**Oxygen-doped crystals: maximum gap near the Fermi level and substitution energy**

The table lists the maximum gap near the Fermi level and substitution energy of 10 oxygen-doped crystals, calculated with r2SCAN in VASP.

\begin{tabular}{lrrrr}
\hline
crystal & crystal structure & defect & max. gap near the Fermi level (eV) & substitution energy (eV) \\
\hline
Si3N4 & I-43d & O-doped, cell of 28 atoms & 4.325 & 1.3 \\
Zr3Si3N8 & R3 & O-doped, cell of 28 atoms & 2.869 & -1.5 \\
SiC & R3m & O-doped, cell of 70 atoms & 2.152 & 0.6 \\
Sc3Ga2InN6 & P3m1 & O-doped, cell of 48 atoms & 1.473 & -2.5 \\
GeN2 & Pa-3 & O-doped, cell of 24 atoms & 1.252 & -0.8 \\
YN & P6\_3/mmc & O-doped, cell of 48 atoms & 1.192 & -2.8 \\
Sc3InN4 & Pmmm & O-doped, cell of 32 atoms & 0.956 & -2.7 \\
Cu4SnP10 & R3m & O-doped, cell of 30 atoms & 0.441 & -0.2 \\
Cu2ZnSnS4 & I-4 & O-doped, cell of 32 atoms & 0.431 & -0.6 \\
In2Ag2Se3S & C2 & O-doped, cell of 32 atoms & 0.411 & -0.6 \\
\hline
\end{tabular}

O-doped Si3N4 has the highest substitution energy in the table (1.3 eV). The lowest substitution energy is found for O-doped YN (−2.8 eV). The table shows no clear relation between maximum gap near the Fermi level and substitution energy. The mean substitution energy is 0.1 eV for the 3 crystals that contain silicon and −1.5 eV for all others.

Energies of the defects refer to the neutral state and to exchange of atoms with the pure elements.